Below are calculated work function and density of states near the Fermi level for 8 films that contain ruthenium. The values come from PBEsol calculations run in VASP. Geometries were taken from a prior relaxation with PBE.

```
crystal	crystal structure	film	work function (eV)	DOS within 0.2 eV of the Fermi level (states/eV per atom)
Fe3Ru2(110)	–	10 Å, Ru at the surface	5.30	1.21
NiRu(101)	P4/mmm	8.5 Å	5.25	1.52
NiCuIrRu(110)	Pmm2	8.7 Å	5.23	1.17
AlRu(110)	CsCl type	6.4 Å	4.80	0.95
Al3Ru5Ge2(110)	–	11 Å, Ge at the surface	4.77	0.82
ScAlRu2(110)	–	9 Å, Al at the surface	4.67	1.05
NiRuGe2(100)	P2_1	14.3 Å	4.51	0.47
Al4CuRu(11-20)	R-3m	8.2 Å	4.47	0.48
```

In the table, Al4CuRu(11-20) has the smallest work function, 4.47 eV, and Fe3Ru2(110) the largest, 5.30 eV. Crystals with a higher density of states near the Fermi level tend to have a larger work function as well. Compare NiRu(101) and Fe3Ru2(110): density of states near the Fermi level 1.52 states/eV per atom and 1.21 states/eV per atom, work function 5.25 eV and 5.30 eV. Despite the higher density of states near the Fermi level, NiRu(101) has the smaller work function.